### Crystals of space group Pm: transverse speeds of sound

Below you'll find transverse speeds of sound for 10 crystals of space group Pm. These are calculated values. I used UPET with PET-MAD-S 1.6. The mean atomic mass only depends on the formula. It isn't one of the calculated values.

```
crystal         transverse speed of sound (km/s)  mean atomic mass (u)
ZnHg3Te2Se2                                 1.43                   135
Ga3InSb4                                    2.23                   101
SiGe4Sn2Pb                                  2.25                    95
AlGa2InBiSbAs2                              2.28                    95
Pd4Si3Ge                                    2.75                    73
Zr2HfTiSi4                                  3.76                    65
Si5Ge7                                      3.32                    54
Si2Ge9C5                                    2.55                    48
ScAlIn2N4                                   3.43                    45
NbSiC2                                      4.39                    36
```

Of all these crystals, NbSiC2 has the highest transverse speed of sound and ZnHg3Te2Se2 the lowest. The values are 4.39 km/s and 1.43 km/s. Mean atomic mass and transverse speed of sound tend to go opposite ways. Where the mean atomic mass is higher, the transverse speed of sound is usually lower. It doesn't hold for every pair. Zr2HfTiSi4 has a mean atomic mass of 65 u and Si2Ge9C5 one of 48 u. Still, the transverse speed of sound of Zr2HfTiSi4 (3.76 km/s) is higher than that of Si2Ge9C5 (2.55 km/s). Keep in mind that some of these crystals exist only on paper. The calculations do not tell us whether all of them can be made.